We consider 9 point defects in crystals that contain silicon. For each of them, change in volume per atom, distance to the site's neighbours, maximum atomic spin moment and maximum gap near the Fermi level were calculated with HISS, using the unnamed code.

```
crystal   crystal structure                      defect  change in volume (%)  mean distance to neighbours (Å)  max. spin moment of an atom (μB)  max. gap near the Fermi level (eV)
BaSi2                  Pnma  Mn-doped, cell of 24 atoms                  0.25                             2.61                               4.5                                 0.7
Y2Si2O7              P2_1/m  Ga-doped, cell of 44 atoms                  1.73                             1.80                               0.5                                 5.3
HfSiO4             I4_1/amd                       25% V                 -2.99                             2.11                               1.0                                 4.3
CdSiSnO5               C2/c  In-doped, cell of 32 atoms                  3.76                             2.00                               0.5                                 2.3
Si3N4                P6_3/m  Ir-doped, cell of 42 atoms                  1.37                             1.95                               0.4                                 2.4
MgSiO3                 Cmcm   B-doped, cell of 60 atoms                  1.37                             1.95                               0.7                                 5.1
Si                     Cmcm  Mo-doped, cell of 36 atoms                  1.31                             2.46                               1.7                                 1.0
SiC                  P6_3mc  Re-doped, cell of 32 atoms                  2.26                             1.99                               0.6                                 0.9
Mg2SiO4               P-3m1  Bi-doped, cell of 42 atoms                  3.74                             2.07                               0.3                                 3.0
```

The maximum atomic spin moment ranges from 0.3 μB for Bi-doped Mg2SiO4 to 4.5 μB for Mn-doped BaSi2. So Mn-doped BaSi2 has the largest value, and Bi-doped Mg2SiO4 has the smallest. A tendency appears when we sort by the maximum atomic spin moment. As the maximum atomic spin moment becomes larger, the change in volume per atom mostly becomes smaller. Re-doped SiC and Ir-doped Si3N4 run against this tendency. Although Re-doped SiC has the larger maximum atomic spin moment (0.6 μB, compared with 0.4 μB for Ir-doped Si3N4), its change in volume per atom of 2.26 % is larger than the 1.37 % of Ir-doped Si3N4. The mean maximum atomic spin moment depends on the group. It is 0.6 μB for the 5 crystals that contain oxygen. It is 1.8 μB for those that do not.